Calculations with PET-OMat-S+D3(BJ) in UPET 0.3.1 were carried out for 6 crystals with the half-Heusler structure that contain tin, and the resulting volume per atom and density are tabulated below. Mean atomic masses are taken from the chemical formula and are not results of the calculations.

```
crystal  mean atomic mass (u)  volume per atom (Å³)  density (g/cm³)
TiPtSn                 120.55                 19.51             10.3
NbCoSn                  90.18                 17.24              8.7
ScAuSn                 120.21                 22.15              9.0
ZrNiSn                  89.54                 18.62              8.0
TiNiSn                  75.09                 16.87              7.4
HfNiSn                 118.63                 18.40             10.7
```

The volume per atom ranges from 16.87 Å³ for TiNiSn to 22.15 Å³ for ScAuSn. A tendency is seen for the volume per atom to be larger in crystals whose mean atomic mass is higher. TiPtSn does not follow this tendency. Compared with ScAuSn, it has the higher mean atomic mass (120.55 u against 120.21 u), but the smaller volume per atom (19.51 Å³ against 22.15 Å³). The volume per atom does not change monotonically in the series TiNiSn 16.87 Å³, ZrNiSn 18.62 Å³, HfNiSn 18.40 Å³, although only one element is replaced down its group. The 3 crystals that contain nickel have a mean volume per atom of 17.96 Å³, the others one of 19.63 Å³.